For 8 films with (10-10) faces, the table gives the density of states near the Fermi level, mean nearest-neighbour distance, surface energy and work function as we calculate them with PBE, using VASP 6.6.1.

```
crystal             crystal structure   film  DOS within 0.2 eV of the Fermi level (states/eV per atom)  mean nearest-neighbour distance (Å)  surface energy (J/m²)  work function (eV)
HfTi2N3(10-10)                  P-3m1  8.0 Å                                                        0.5                                 2.03                   2.51               4.073
ZrTi2N3(10-10)                  P-3m1  8.0 Å                                                        0.5                                 2.03                   2.50               4.024
Ir(10-10)                         hcp  9.5 Å                                                        1.2                                 2.68                   2.21               5.539
Al6Co2CuIr3(10-10)              P-3m1  7.3 Å                                                        0.5                                 2.48                   2.02               4.577
TiO(10-10)                      P-62m  7.3 Å                                                        0.7                                 2.02                   1.88               3.516
Hf(10-10)                         hcp  8.3 Å                                                        1.3                                 3.07                   1.85               3.861
LaY(10-10)                       R-3m  7.4 Å                                                        2.0                                 3.47                   0.93               3.023
Mg5Au(10-10)                      R32  4.6 Å                                                        0.5                                 2.80                   0.76               3.527
```

The mean nearest-neighbour distance is largest for LaY(10-10), at 3.47 Å, and smallest for TiO(10-10), at 2.02 Å. In most cases, a higher surface energy goes with a smaller mean nearest-neighbour distance. Ir(10-10) and TiO(10-10) go against this tendency. The surface energy of Ir(10-10) is higher (2.21 J/m² against 1.88 J/m²), yet its mean nearest-neighbour distance is larger (2.68 Å against 2.02 Å). A close match in surface energy (1.88 J/m² for TiO(10-10), 1.85 J/m² for Hf(10-10)) does not carry over to the mean nearest-neighbour distance, which is 2.02 Å for TiO(10-10) and 3.07 Å for Hf(10-10).